The table lists the formation energy and volume per atom of 13 crystals of space group P3m1, calculated with PET-OMAD-S in UPET 0.3.1.

```
crystal     formation energy (eV/atom)  volume per atom (Å³)
Cd3Te2Se                         -0.43                32.144
Ge2SnPb3C2                        0.86                22.671
ZnGeAsP                          -0.13                21.205
Zn2HgS3                          -0.59                21.095
Si3Ge4C                           0.30                18.844
Ga3AsPN                          -0.19                17.825
Ga2InN3                          -0.34                12.727
Y3Sc2AlN6                        -1.75                12.216
Ti8VAlC3N3                       -1.16                11.286
ZrTaWC3                          -0.55                11.187
ScGaInN3                         -0.66                11.040
YSc3Al2N6                        -1.71                10.691
Nb3VC2N2                         -0.80                10.419
```

The formation energy is highest for Ge2SnPb3C2, at 0.86 eV/atom, and lowest for Y3Sc2AlN6, at -1.75 eV/atom. Across the table, a larger volume per atom and a higher formation energy generally occur together.

Compared with Si3Ge4C, Cd3Te2Se has a larger volume per atom (32.144 Å³ versus 18.844 Å³) and yet a lower formation energy (-0.43 eV/atom versus 0.30 eV/atom). For the 3 crystals that contain aluminium, the mean formation energy comes to -1.54 eV/atom. The other crystals average -0.25 eV/atom.